Computed electron affinity, band gap and ionisation energy across films with (11-20) faces

The electron affinity, band gap and ionisation energy of 9 films with (11-20) faces were computed in GPAW 26.7.0 at the PBE+D3(BJ) level and are listed here. All calculations use structures previously relaxed with PBEsol.

```
crystal,crystal structure,film,electron affinity (eV),band gap (eV),ionisation energy (eV)
AgInTe2(11-20),R3m,9.2 Å,4.255,0.7,4.93
GaInN2(11-20),P3m1,10.1 Å,4.597,0.8,5.38
SrCaO2(11-20),P-6m2,8.5 Å,1.388,1.0,2.34
GaAlP2(11-20),P3m1,5.8 Å,4.481,1.2,5.64
InBP2(11-20),R3m,3.6 Å,4.170,1.2,5.37
SrBiSbO6(11-20),P312,5.4 Å,5.109,1.3,6.42
GaAlN2(11-20),P3m1,6.3 Å,3.526,2.3,5.85
MgZn2CdS4(11-20),P3m1,5.9 Å,3.536,2.6,6.13
RbKCl2(11-20),R-3m,6.8 Å,1.488,4.1,5.56
```

Of all entries, RbKCl2(11-20) reaches the largest band gap (4.1 eV) and AgInTe2(11-20) the smallest (0.7 eV). In most pairs, the crystal with the larger band gap also has the higher ionisation energy. The tendency fails for RbKCl2(11-20) and SrBiSbO6(11-20). Although RbKCl2(11-20) has the larger band gap, 4.1 eV against 1.3 eV, its ionisation energy of 5.56 eV is lower than the 6.42 eV of SrBiSbO6(11-20). Of the crystals listed, 3 contain indium. Their mean band gap is 0.9 eV, while that of the others is 2.1 eV.